**Log entry: density of states near the Fermi level and work function of films with (010) faces**

Table of density of states near the Fermi level and work function for 9 films with (010) faces. The calculations were done in Quantum ESPRESSO 7.5 with PBEsol.

```
crystal	crystal structure	film	DOS within 0.2 eV of the Fermi level (states/eV per atom)	work function (eV)
Cu2GeSe2S(010)	Imm2	11.5 Å	0.19	4.9
WP2(010)	Cmc2_1	16.7 Å	0.33	5.0
WMo3Si8(010)	Immm	11.7 Å	0.37	4.5
Fe3B10P2(010)	–	8 Å, P at the surface	0.39	5.2
In3AuSn(010)	Cm	5.2 Å	0.44	4.2
ZrMo2N3(010)	Cmc2_1	7.5 Å	0.58	4.1
HfTiGe2(010)	Amm2	7.6 Å	0.77	3.9
CaZrCo4Si4(010)	C2/m	5.7 Å	0.77	4.3
Zr2HfTiN2(010)	Amm2	7.6 Å	0.89	3.4
```

Roughly speaking, density of states near the Fermi level runs against work function: a larger work function mostly goes with a lower density of states near the Fermi level. Compare Fe3B10P2(010) with Cu2GeSe2S(010): work function is 5.2 eV and 4.9 eV, density of states near the Fermi level is 0.39 states/eV per atom and 0.19 states/eV per atom. So Fe3B10P2(010) has the larger work function but the higher density of states near the Fermi level.